**Status of the densities of states near the Fermi level calculations for crystals that contain titanium**

In this round I calculated densities of states near the Fermi level for 8 crystals that contain titanium using SIESTA 5.4.2 with PW91, and I list the values here. All structures were relaxed beforehand with PBEsol, and I kept them fixed for the calculations reported here. The mean atomic mass in the table is not a calculated result. It follows directly from the formula of each crystal.

```
crystal    structure  DOS within 0.2 eV of the Fermi level (states/eV per atom)  mean atomic mass (u)
Ti2InN      P6_3/mmc                                                      0.570                 56.14
HfTi3Si4        Pmmm                                                      0.551                 54.30
Sr2TiTaO6     P4/mmm                                                      0.202                 50.01
MgTiH3          Cmcm                                                      0.334                 15.04
TiSi2           Fddd                                                      0.361                 34.68
TiPdSi2       P2_1/m                                                      0.339                 52.61
Ti3TaSi4        Pmmm                                                      0.570                 54.61
Ti3WSi4         Pmm2                                                      0.483                 54.97
```

As far as I can see, the density of states near the Fermi level tends to follow the mean atomic mass: where the mean atomic mass is higher, the density of states near the Fermi level is usually higher too. I note an exception in Sr2TiTaO6 compared with MgTiH3: its mean atomic mass is higher (50.01 u versus 15.04 u), while its density of states near the Fermi level is lower (0.202 states/eV per atom versus 0.334 states/eV per atom).